## Distance to the site's neighbours and change in volume per atom for a set of point defects in crystals that contain barium

The following values of distance to the site's neighbours and change in volume per atom were computed for 8 point defects in crystals that contain barium. All calculations were performed with MACE-MPA-0 in MACE 0.3.16.

| crystal | crystal structure | defect | mean distance to neighbours (Å) | change in volume (%) |
|---|---|---|---|---|
| BaZnSO | Cmcm | 25% In | 2.1230 | 3.66 |
| Ba2LiOsO6 | Fm-3m | 4.17% S | 2.3257 | 3.17 |
| Ba5Al5Pb | P-6m2 | Ga-doped, cell of 33 atoms | 2.6989 | −0.32 |
| BaAg5 | P6/mmm | 3.33% Zn, −0.8% biaxial strain in the (0001) plane | 2.8682 | −0.40 |
| BaLaGaO4 | P2_12_12_1 | Al-doped, cell of 28 atoms | 1.7899 | −0.80 |
| BaSi2 | CdI2 type | 5.56% Na | 3.2022 | −0.95 |
| BaPd2P2 | P4/mmm | 12.5% La | 3.3822 | −2.98 |
| Ba3C | P6_3/mcm | 5.56% Zr | 2.0538 | −4.46 |

- The change in volume per atom and the distance to the site's neighbours appear to vary independently of each other in this set.
- The largest distance to the site's neighbours in the table is found for BaPd2P2 with 12.5% La, at 3.3822 Å, and the smallest distance to the site's neighbours for Al-doped BaLaGaO4, at 1.7899 Å.
- The 3 crystals that contain oxygen have a mean distance to the site's neighbours of 2.0795 Å, whereas the mean for the others is 2.8411 Å.